Crystals that contain hafnium: maximum zone-centre phonon frequency without LO shift, entropy at 298 K and band gap

The following table gives maximum zone-centre phonon frequency without LO shift, entropy at 298 K and band gap for 15 crystals that contain hafnium. Each value is a calculated one. The method is PBEsol, and the program is VASP.

| crystal | structure | max. phonon at Γ, no LO shift (cm⁻¹) | entropy at 298 K (J/(K·mol of atoms)) | band gap (eV) |
|---|---|---|---|---|
| HfNiSi | Pnma | 407 | 27.63 | 0.00 |
| HfAu | P4/nmm | 163 | 42.47 | 0.00 |
| HfMoC2 | P-3m1 | 628 | 21.40 | 0.00 |
| HfZnCu2 | Heusler | 196 | 37.20 | 0.00 |
| ZrHfC2 | P4/mmm | 564 | 17.88 | 0.00 |
| HfC | rock salt | 451 | 19.39 | 0.00 |
| ZrHfGe2 | P4/mmm | 255 | 32.34 | 0.00 |
| Zr2HfC3 | I4/mmm | 604 | 17.90 | 0.00 |
| HfBeSi | P6_3/mmc | 692 | 20.76 | 0.00 |
| Hf2TiN3 | P-3m1 | 552 | 19.86 | 0.00 |
| HfAlNi2 | Heusler | 288 | 33.30 | 0.00 |
| HfNiGe | half-Heusler | 250 | 30.41 | 0.59 |
| Hf3GeO8 | Immm | 815 | 19.21 | 2.24 |
| Hf3SiO8 | Immm | 842 | 17.90 | 2.68 |
| ZrHf3O8 | I-42m | 707 | 20.20 | 4.36 |

Crystals with a higher maximum zone-centre phonon frequency without LO shift mostly have a lower entropy at 298 K. HfMoC2 and HfC break the pattern. The maximum zone-centre phonon frequency without LO shift is 628 cm⁻¹ for HfMoC2 and 451 cm⁻¹ for HfC. The entropy at 298 K is 21.40 J/(K·mol of atoms) for HfMoC2 and 19.39 J/(K·mol of atoms) for HfC, so that of HfMoC2 is higher.